**Net spin moment per atom and density of states near the Fermi level of crystals that contain iron**

Here you will find 20 crystals that contain iron, each with its net spin moment per atom and density of states near the Fermi level as calculated in VASP at the SCAN level.

| crystal | structure | net moment per atom (μB) | DOS within 0.2 eV of the Fermi level (states/eV per atom) |
|---|---|---|---|
| CaFeO2 | P4/mmm | 0.90 | 0.3 |
| Fe3CoB4 | Imm2 | 0.60 | 0.4 |
| Fe2CoNi4Pd | Pmmm | 1.40 | 0.4 |
| Fe3Ge | Cu3Au type | 1.93 | 0.4 |
| FeCo | Cmmm | 2.33 | 0.5 |
| AlFeAsN | P3m1 | 1.12 | 0.5 |
| FeCo3 | Cmmm | 2.02 | 0.5 |
| FeNi3 | Cu3Au type | 1.32 | 0.6 |
| FeNi | P4/mmm | 1.74 | 0.6 |
| FeCo3 | Cu3Au type | 2.03 | 0.6 |
| FePt | P4/mmm | 1.75 | 0.6 |
| FePd3 | Cu3Au type | 1.12 | 0.6 |
| FeCo3 | P4/mmm | 2.01 | 0.6 |
| FeCo2Pt | C2/m | 1.82 | 0.7 |
| Fe3Si | Fm-3m | 1.56 | 0.7 |
| VFe2Si | Heusler | 0.23 | 0.7 |
| FeRh | CsCl type | 2.19 | 0.8 |
| MnFe2Si | Heusler | 0.75 | 0.9 |
| GaFe3 | Fm-3m | 1.90 | 1.0 |
| AlFe3 | Fm-3m | 1.83 | 1.0 |

Knowing the density of states near the Fermi level of a crystal in this table tells you little about its net spin moment per atom. The 3 crystals that contain silicon have a mean net spin moment per atom of 0.85 μB, the others one of 1.65 μB. Looking at the net spin moment per atom, VFe2Si is at the low end of the table with 0.23 μB and FeCo at the high end with 2.33 μB.